Distance to the site's neighbours and change in volume per atom for a set of point defects in crystals that contain nitrogen

For 9 point defects in crystals that contain nitrogen, the distance to the site's neighbours and change in volume per atom were calculated with PET-OMat-S using UPET 0.3.1, and the results are collected in the following table.

```json
[
  {"crystal": "YSc3In3N7", "crystal structure": "R3m", "defect": "14.3% O", "mean distance to neighbours (Å)": 2.706, "change in volume (%)": 5.6},
  {"crystal": "B7P2N5", "crystal structure": "R3m", "defect": "25% Te", "mean distance to neighbours (Å)": 2.643, "change in volume (%)": 6.7},
  {"crystal": "ZrHfN2", "crystal structure": "C2/m", "defect": "25% O", "mean distance to neighbours (Å)": 2.365, "change in volume (%)": 0.5},
  {"crystal": "ZrN", "crystal structure": "rock salt", "defect": "Ta-doped, cell of 54 atoms", "mean distance to neighbours (Å)": 2.250, "change in volume (%)": -0.5},
  {"crystal": "RuMo7N8", "crystal structure": "P-3m1", "defect": "4.76% Nb", "mean distance to neighbours (Å)": 2.247, "change in volume (%)": 0.4},
  {"crystal": "Ti3Mo5N8", "crystal structure": "Pmm2", "defect": "12.5% H", "mean distance to neighbours (Å)": 2.210, "change in volume (%)": -0.2},
  {"crystal": "GaIn3N4", "crystal structure": "P3m1", "defect": "6.25% C", "mean distance to neighbours (Å)": 2.151, "change in volume (%)": 0.4},
  {"crystal": "ZrMoN2", "crystal structure": "P-6m2", "defect": "8.33% W", "mean distance to neighbours (Å)": 2.131, "change in volume (%)": 0.0},
  {"crystal": "AlGaB2N4", "crystal structure": "P3m1", "defect": "Si-doped, cell of 32 atoms", "mean distance to neighbours (Å)": 1.748, "change in volume (%)": -2.1}
]
```

- Among these crystals, the largest change in volume per atom belongs to B7P2N5 with 25% Te (6.7 %) and the smallest change in volume per atom to Si-doped AlGaB2N4 (-2.1 %).
- On the whole, a larger distance to the site's neighbours goes with a larger change in volume per atom in this table.
- For Ta-doped ZrN and GaIn3N4 with 6.25% C the tendency does not hold. With 2.250 Å, the distance to the site's neighbours of Ta-doped ZrN is larger than the 2.151 Å of GaIn3N4 with 6.25% C, yet its change in volume per atom, -0.5 %, is smaller than 0.4 %.